**Results for crystals that contain thorium: mean nearest-neighbour distance, band gap and Young's modulus**

For 7 crystals that contain thorium, the table gives the mean nearest-neighbour distance, band gap and Young's modulus calculated with r2SCAN+D3(BJ) in the unnamed plane-wave code.

<table>
<tr><th>crystal</th><th>structure</th><th>mean nearest-neighbour distance (Å)</th><th>band gap (eV)</th><th>Young's modulus (GPa)</th></tr>
<tr><td>ThSe2S</td><td>Pm</td><td>2.604</td><td>1.47</td><td>39</td></tr>
<tr><td>ThSe3</td><td>P2_1/m</td><td>2.670</td><td>1.52</td><td>42</td></tr>
<tr><td>ThCa2HfBr12</td><td>Pmm2</td><td>2.879</td><td>1.61</td><td>32</td></tr>
<tr><td>Th2Se3S3</td><td>Pm</td><td>2.555</td><td>1.85</td><td>43</td></tr>
<tr><td>Th2SeS5</td><td>Pm</td><td>2.506</td><td>1.88</td><td>41</td></tr>
<tr><td>ThS3</td><td>P2_1/m</td><td>2.468</td><td>2.23</td><td>47</td></tr>
<tr><td>ThCaBr6</td><td>Pmma</td><td>2.969</td><td>2.59</td><td>30</td></tr>
</table>

In most cases, the crystals whose Young's modulus is higher have a smaller mean nearest-neighbour distance. Compared with ThSe2S, ThSe3 has the higher Young's modulus (42 GPa against 39 GPa), yet its mean nearest-neighbour distance, at 2.670 Å against 2.604 Å, is larger. Averaged over the 4 crystals that contain sulfur, the Young's modulus is 42 GPa. For the rest it is 35 GPa.